The table lists the mean nearest-neighbour distance and band gap of 8 films that contain magnesium. All values were calculated with PBEsol in the unnamed code.

| crystal | crystal structure | film | mean nearest-neighbour distance (Å) | band gap (eV) |
|---|---|---|---|---|
| Mg2ZnCdO4(11-20) | P3m1 | 8.3 Å | 1.95 | 1.48 |
| MgF2(110) | rutile | 16.4 Å | 1.97 | 5.93 |
| Mg3ClF5(110) | – | 10 Å, Cl at the surface | 2.02 | 2.75 |
| Mg3BrF5(110) | – | 10 Å, Br at the surface | 2.04 | 1.11 |
| LaMg4ScZn4(100) | – | 9 Å, Sc at the surface | 2.68 | 0.00 |
| LaYMg4Zn4(100) | – | 9 Å, Y at the surface | 2.70 | 0.00 |
| LaCeMg4Zn4(100) | – | 9 Å, Ce at the surface | 2.71 | 0.00 |
| LaMg2Zn2(100) | – | 9 Å, La at the surface | 2.72 | 0.00 |

- A larger band gap usually means a smaller mean nearest-neighbour distance in this table. The link is a tendency, not an exact one.
- MgF2(110) and Mg2ZnCdO4(11-20) do not fit the tendency. MgF2(110) has a larger band gap (5.93 eV, against 1.48 eV for Mg2ZnCdO4(11-20)). Its mean nearest-neighbour distance is larger all the same (1.97 Å, against 1.95 Å).
- The 5 crystals that contain zinc have a mean band gap of 0.30 eV. The others have a mean of 3.26 eV.